**Calculated band gaps of crystals with the rock-salt structure**

For 9 crystals with the rock-salt structure, the band gaps were calculated with WC, using Elk. The results are given in the table below. The structures used here come from an earlier relaxation with PBEsol. No calculation was needed for the mean atomic mass, since it follows from the formula.

```
crystal,mean atomic mass (u),band gap (eV)
LiF,13.0,9.122
KF,29.0,6.317
NaF,21.0,6.220
RbF,52.2,5.734
LiBr,43.4,4.973
AgCl,71.7,0.703
LaP,84.9,0.000
LaO,77.5,0.000
PtTe,161.3,0.000
```

The band gap and the mean atomic mass mostly move in opposite directions. A crystal with a larger band gap usually has a lower mean atomic mass. Comparing KF with NaF shows an exception. The band gap of KF is larger (6.317 eV against 6.220 eV), while its mean atomic mass is higher (29.0 u against 21.0 u). The 4 crystals that contain fluorine have a mean band gap of 6.848 eV. For the others, the mean is 1.135 eV.